### Crystals of three elements: degree of spin polarisation near the Fermi level, net spin moment per atom and volume per atom from calculations

Let's start with the table. It holds the degree of spin polarisation near the Fermi level, net spin moment per atom and volume per atom of 6 crystals of three elements, all computed with PBE in VASP.

```
crystal,degree of spin polarisation (%),net moment per atom (μB),volume per atom (Å³)
MnAlAu2 (Heusler),28.23,1.0,16.28
CoRe2Si (F-43m),18.21,0.5,13.39
V2FeRu (P4/mmm),41.76,0.3,12.82
MgFeCo2 (P4/mmm),40.24,1.2,12.63
Fe4Si3Sn (R3),74.32,0.5,12.51
MnCoB2 (P2_1/m),51.43,0.5,8.04
```

As a rough pattern, crystals with a larger volume per atom tend to have a lower degree of spin polarisation near the Fermi level, though not every pair follows it. One pair that breaks the pattern is MnAlAu2 and CoRe2Si. The volume per atom of MnAlAu2 is 16.28 Å³ and that of CoRe2Si is 13.39 Å³, yet the degree of spin polarisation near the Fermi level of MnAlAu2, 28.23 %, is higher than the 18.21 % of CoRe2Si.